**Calculated elastic constant C44, density and bulk modulus of crystals of two elements**

We calculated the elastic constant C44, density and bulk modulus of 10 crystals of two elements using PBE as implemented in the unnamed code. The table below collects the values.

```
crystal             C44 (GPa)  density (g/cm³)  bulk modulus (GPa)
WO3 (ReO3 type)         69.19            6.873               233.1
AlRh (P3m1)             33.66            7.431               143.9
AlSb (wurtzite)         23.02            4.098                49.3
VC (rock salt)         195.88            5.829               306.8
Ca3Mg2 (P4/mbm)         18.77            1.610                22.6
BaSi2 (P4_332)          42.50            4.182                52.6
ScPd3 (Cu3Au type)      83.03            9.397               144.9
Al2Pt (I4/mmm)          91.77            8.981               145.1
Hf3N4 (Fd-3m)          112.77           10.464               214.3
TaRh3 (Cu3Au type)     188.80           13.795               263.1
```

The density ranged from 1.610 g/cm³ for Ca3Mg2 to 13.795 g/cm³ for TaRh3. The elastic constant C44 and the density tended to go up together in this table. Not every pair followed this tendency. VC had the higher elastic constant C44 (195.88 GPa against 83.03 GPa for ScPd3), yet its density was lower: 5.829 g/cm³ against 9.397 g/cm³. Calculations with PBE tend to produce slightly too large volumes, which makes the densities come out slightly low.